## Crystals that contain germanium: calculated formation energies

For 11 crystals that contain germanium we calculated the formation energies with PBE, using Quantum ESPRESSO 7.5. The results are collected in the table below. The mean atomic mass follows from the formula, so it does not depend on the method used.

| crystal | formation energy (eV/atom) | mean atomic mass (u) |
|---|---|---|
| SiGe5Sb8 (Pm) | 0.24 | 97.5 |
| InGe (CsCl type) | 0.22 | 93.7 |
| Ge2Sn (Imm2) | 0.03 | 88.0 |
| Ge3C (P3m1) | 0.57 | 57.5 |
| Al2GaNi4Ge (P4/mmm) | -0.45 | 53.9 |
| FeNiSiGe (P2_1) | -0.30 | 53.8 |
| Zn2SiGeP4 (I-4) | -0.28 | 44.4 |
| Si2Ge (P3m1) | 0.02 | 42.9 |
| Si4Ge2SnC3 (Cm) | 0.27 | 41.2 |
| Si7Ge3C4 (R3m) | 0.30 | 33.0 |
| Si2GeN4 (spinel) | -0.66 | 26.4 |

The highest formation energy in the table belongs to Ge3C, and the lowest formation energy belongs to Si2GeN4. There is no clear connection here between mean atomic mass and formation energy. Splitting the table by whether the crystals contain carbon gives a mean formation energy of 0.38 eV/atom for those 3 crystals and -0.15 eV/atom for the rest.